# Crystals that contain silicon: densities of states near the Fermi level

Listed below are 15 crystals that contain silicon with their densities of states near the Fermi level. The values were calculated in VASP 6.6.1 at the r2SCAN level. Before these calculations, all structures had been relaxed with rev-vdW-DF2. The mean atomic mass was taken from the formula and was not calculated.

| crystal | DOS within 0.2 eV of the Fermi level (states/eV per atom) | mean atomic mass (u) |
|---|---|---|
| Si3GeC6 (R3m) | 0.157 | 22.90 |
| Si2SnC3 (P3m1) | 0.272 | 35.15 |
| ZrSi4Ge2C3 (R3m) | 0.243 | 38.49 |
| Zr2Si3GeC4 (R3m) | 0.169 | 38.74 |
| Nb2Si3GeC4 (R3m) | 0.476 | 39.07 |
| SiSnC2 (Pmm2) | 0.319 | 42.70 |
| TaSi2C3 (P3m1) | 0.291 | 45.53 |
| Si3Ge2Sn2C3 (R3m) | 0.142 | 50.30 |
| TaSi4Ge3C2 (R3m) | 0.326 | 53.52 |
| HfSiC2 (Pmm2) | 0.336 | 57.65 |
| SnGeSiC (R3m) | 0.338 | 57.86 |
| Si3GePb2C4 (R3m) | 0.173 | 61.93 |
| SiSnSbN (P3m1) | 0.096 | 70.64 |
| Si3Sn2Pb2C3 (R3m) | 0.302 | 77.21 |
| SiPbSe3 (R3m) | 0.194 | 94.44 |

No crystal in the table had a density of states near the Fermi level above that of Nb2Si3GeC4, which was 0.476 states/eV per atom, or below that of SiSnSbN, which was 0.096 states/eV per atom. Sorting the crystals by density of states near the Fermi level did not bring the mean atomic masses into any clear order.